The table lists the net spin moments per atom of 8 crystals of space group I4/mmm, calculated with LDA in GPAW. All structures were taken from an earlier relaxation with PBE. The mean atomic mass needs no calculation, since it follows from each formula.

```
crystal	mean atomic mass (u)	net moment per atom (μB)
Sr2RhO4	48.9	0.00
SrCo2P2	53.5	0.14
Mn	54.9	0.00
Fe	55.8	0.00
CaCo2As2	61.6	0.25
SrCo2As2	71.1	0.19
LaMn2Ge2	78.8	0.76
Ni2PdPt	104.7	0.52
```

A larger net spin moment per atom tends to come with a higher mean atomic mass. Compare SrCo2P2 and Fe. With 0.14 μB, the net spin moment per atom of SrCo2P2 is larger than the 0.00 μB of Fe, yet its mean atomic mass, 53.5 u, is lower than 55.8 u.